The table covers 15 crystals that contain rhodium. Their density, density of states near the Fermi level and volume per atom were not measured but calculated, using PBE as implemented in GPAW. The mean atomic mass in the table was not a result of the calculations but followed from the formula.

| crystal | density (g/cm³) | DOS within 0.2 eV of the Fermi level (states/eV per atom) | volume per atom (Å³) | mean atomic mass (u) |
|---|---|---|---|---|
| NbRh (P4/mmm) | 10.24 | 0.85 | 15.88 | 97.9 |
| TaRh3 (Cu3Au type) | 13.73 | 0.57 | 14.81 | 122.4 |
| TaCoRhRu (Pmmm) | 13.21 | 0.95 | 13.95 | 111.0 |
| CrRh3 (Cu3Au type) | 10.94 | 1.00 | 13.69 | 90.2 |
| HfRhGe (P-62m) | 11.75 | 0.68 | 16.68 | 118.0 |
| CoRh (R-3m) | 10.42 | 1.48 | 12.89 | 80.9 |
| RhRe (P4/mmm) | 16.69 | 0.96 | 14.38 | 144.6 |
| RhPb2 (I4/mcm) | 12.54 | 0.57 | 22.83 | 172.4 |
| ZnRh2Ge3 (Fmm2) | 8.43 | 0.47 | 16.06 | 81.5 |
| RhW (CsCl type) | 15.47 | 1.73 | 15.39 | 143.4 |
| Rh6GePb (P-6m2) | 12.11 | 0.86 | 15.38 | 112.2 |
| Al6CoRh (P-6m2) | 4.51 | 0.21 | 14.89 | 40.5 |
| RhRu (C2/m) | 12.15 | 1.19 | 13.93 | 102.0 |
| LaGa3Rh (I4mm) | 7.37 | 0.63 | 20.31 | 90.2 |
| MnNiRhPb (F-43m) | 11.20 | 0.81 | 15.71 | 105.9 |

RhRe came out with the highest density (16.69 g/cm³), while Al6CoRh had the lowest (4.51 g/cm³). In most pairs of crystals, the one with the higher mean atomic mass also had the higher density. LaGa3Rh and CoRh did not fit this. The mean atomic mass of LaGa3Rh was higher (90.2 u against 80.9 u), but its density, 7.37 g/cm³, was lower than the 10.42 g/cm³ of CoRh. The lower density of LaGa3Rh comes entirely from the space its atoms occupy. Its volume per atom is 20.31 Å³, compared with 12.89 Å³ for CoRh, and this more than offsets its heavier atoms.